# Table of formation energy and maximum atomic spin moment for crystals of space group C2/m

The formation energy and maximum atomic spin moment shown here were obtained from PBE+U calculations in VASP for 16 crystals of space group C2/m.

| crystal | formation energy (eV/atom) | max. spin moment of an atom (μB) |
|---|---|---|
| Na2V2O3F2 | -2.47 | 1.84 |
| Na2Ti7Mn2O19 | -2.99 | 3.06 |
| CrFe2CoO6 | -1.62 | 4.24 |
| LiZr2CoF11 | -3.66 | 2.81 |
| Sr3V2O6 | -2.85 | 1.84 |
| Cr5Tl7O12 | -1.59 | 3.01 |
| Rb2Co4O7 | -1.34 | 2.88 |
| KTi2FeF11 | -3.40 | 3.80 |
| CoNiW2O8 | -1.89 | 2.74 |
| BaCr3O6 | -2.43 | 2.91 |
| Sr2Cd3Ni7O14 | -1.26 | 1.30 |
| LiTi2CoF11 | -3.37 | 2.81 |
| ZrVFeO6 | -2.55 | 4.28 |
| Cr4Ir2O9F2 | -1.39 | 2.85 |
| Li3Ti4Cr2O13 | -2.84 | 2.64 |
| FeReO4 | -1.87 | 4.19 |

Across the table, the formation energy did not follow the maximum atomic spin moment in any clear way. Of all the crystals in the table, Sr2Cd3Ni7O14 had the highest formation energy (-1.26 eV/atom), and LiZr2CoF11 had the lowest formation energy (-3.66 eV/atom).

For LiZr2CoF11 and Cr4Ir2O9F2, the maximum atomic spin moment was nearly equal, 2.81 μB against 2.85 μB, yet the formation energy differed clearly, -3.66 eV/atom against -1.39 eV/atom. The 13 crystals that contain oxygen had a mean formation energy of -2.08 eV/atom, while the mean for the remaining crystals was -3.48 eV/atom.